All values in the table are calculated. They cover the band gap, effective hole mass and effective electron mass of 11 crystals of space group P3m1 and come from PBEsol runs in VASP 6.6.1.

\begin{tabular}{lrrr}
\hline
crystal & band gap (eV) & hole mass (mₑ) & electron mass (mₑ) \\
\hline
ZrSi3O8 & 4.641 & 1.68 & 0.699 \\
LaSc3O6 & 3.231 & 1.37 & 1.233 \\
LuYAl2O6 & 2.930 & 1.25 & 0.370 \\
ZnCdPbSe3 & 0.934 & 0.59 & 0.521 \\
CaHfS3 & 1.084 & 0.57 & 0.821 \\
KLaZnH6 & 1.355 & 0.49 & 0.502 \\
ScGa3In2N6 & 0.673 & 0.48 & 0.141 \\
Mg7CdTe2S6 & 0.696 & 0.46 & 0.253 \\
MgZn5Se3S3 & 1.548 & 0.33 & 0.142 \\
Zn3CdTe4 & 0.887 & 0.23 & 0.078 \\
Sn5PbC6 & 0.351 & 0.13 & 0.046 \\
\hline
\end{tabular}

Crystals with a larger effective hole mass tend to have a larger effective electron mass as well. Compare LuYAl2O6 and CaHfS3: 1.25 mₑ against 0.57 mₑ for the effective hole mass, but 0.370 mₑ against 0.821 mₑ for the effective electron mass, so the effective electron mass of LuYAl2O6 is smaller despite its larger effective hole mass. At the top end, LaSc3O6 reaches an effective electron mass of 1.233 mₑ, and at the bottom end Sn5PbC6 has 0.046 mₑ. Splitting the table, the 3 crystals that contain oxygen give a mean effective electron mass of 0.767 mₑ, the remainder 0.313 mₑ.

With PBEsol, band gaps are typically smaller than those measured.